### Point defects in crystals that contain hydrogen: change in volume per atom, density of states near the Fermi level and distance to the site's neighbours

Each row of the table belongs to one of 8 point defects in crystals that contain hydrogen and shows its change in volume per atom, density of states near the Fermi level and distance to the site's neighbours, as GPAW 26.7.0 calculates them with PBE.

```
crystal,crystal structure,defect,change in volume (%),DOS within 0.4 eV of the Fermi level (states/eV per atom),mean distance to neighbours (Å)
NaLiGaH2,I4mm,"Si-doped, cell of 25 atoms",-1.47,0.11,1.6024
InH2F,P4/mmm,"Cd-doped, cell of 32 atoms",-0.75,0.07,1.9078
SrGa2H2,P-3m1,"Ba-doped, cell of 40 atoms",1.47,0.06,2.7092
BaGa2H2,P-3m1,"F-doped, cell of 30 atoms",1.94,0.08,2.1313
MoH,P4_2/mmc,6.25% F,3.13,0.58,2.1776
ZrHfH4,C2/m,6.25% F,3.50,0.30,2.2171
Ca2ZnGe3H2,Pm,"Rb-doped, cell of 32 atoms",3.90,0.12,2.6613
NbH2,fluorite,"F-doped, cell of 24 atoms",4.75,0.35,2.2108
```

As a rule, the change in volume per atom is larger where the density of states near the Fermi level is higher. Si-doped NaLiGaH2 runs against this tendency: its density of states near the Fermi level is higher than that of Ba-doped SrGa2H2 (0.11 states/eV per atom against 0.06 states/eV per atom), yet its change in volume per atom is smaller (-1.47 % against 1.47 %). If we average over the 3 crystals that contain gallium, we obtain a change in volume per atom of 0.65 %. The remaining crystals give 2.91 %. The smallest change in volume per atom belongs to Si-doped NaLiGaH2 (-1.47 %), the largest change in volume per atom to F-doped NbH2 (4.75 %).